Each of the 10 crystals that contain sulfur in the table was calculated with AM05 in VASP, and the columns give the resulting bulk modulus and band gap.

```
crystal    structure  bulk modulus (GPa)  band gap (eV)
Mg2SeS         P-4m2                51.1            2.8
Cd2SeS         P-4m2                54.0            0.8
MgS         wurtzite                56.4            3.4
CdS      zinc blende                58.5            1.1
SeS           P4/mmm                58.5            0.0
Se3S           Im-3m                81.9            0.0
LaS        rock salt                87.8            0.0
SeS3           Im-3m                89.3            0.0
Zn2SO          P-4m2               100.0            0.6
WS3        ReO3 type               102.9            0.0
```

Crystals with a larger band gap mostly have a lower bulk modulus, though not without exception. Compare Zn2SO and SeS: the band gap is 0.6 eV for Zn2SO and 0.0 eV for SeS, yet the bulk modulus of Zn2SO, 100.0 GPa, is higher than that of SeS, 58.5 GPa.

Measured band gaps are usually larger than those obtained with AM05.